# Summary of minimum direct gap and lattice parameter a across crystals of space group I-4

Calculated minimum direct gap and lattice parameter a for 10 crystals of space group I-4 are tabulated here. Method: AM05, program: VASP 6.6.1. The mean atomic mass is not a calculated result. It follows from the formula.

\begin{tabular}{lrrr}
\hline
crystal & mean atomic mass (u) & minimum direct gap (eV) & a (Å) \\
\hline
BAsO4 & 25.0 & 4.961 & 4.562 \\
YV2AlO8 & 28.8 & 2.031 & 4.793 \\
YV2GaO8 & 32.4 & 1.827 & 4.825 \\
YScV2O8 & 30.3 & 2.457 & 4.940 \\
YV2InO8 & 36.1 & 1.998 & 4.969 \\
SiGeO4 & 27.5 & 4.678 & 5.037 \\
AlGaAu2S4 & 77.4 & 0.379 & 5.570 \\
MgAlGaSe4 & 62.4 & 2.311 & 5.766 \\
InCuGeSe4 & 81.0 & 0.711 & 5.777 \\
InPS4 & 45.7 & 2.532 & 5.777 \\
\hline
\end{tabular}

Replacing one element by the next one down its group raises the lattice parameter a at every step: YV2AlO8 4.793 Å, YV2GaO8 4.825 Å, YV2InO8 4.969 Å. As a rule, though not without exceptions, a crystal with a larger lattice parameter a also has a higher mean atomic mass. Not every pair follows this. For SiGeO4 the lattice parameter a is 5.037 Å, for YV2GaO8 it is 4.825 Å, yet the mean atomic mass of SiGeO4, at 27.5 u, is lower than the 32.4 u of YV2GaO8. Mean lattice parameter a: 4.854 Å for the 6 crystals that contain oxygen, 5.723 Å for the rest.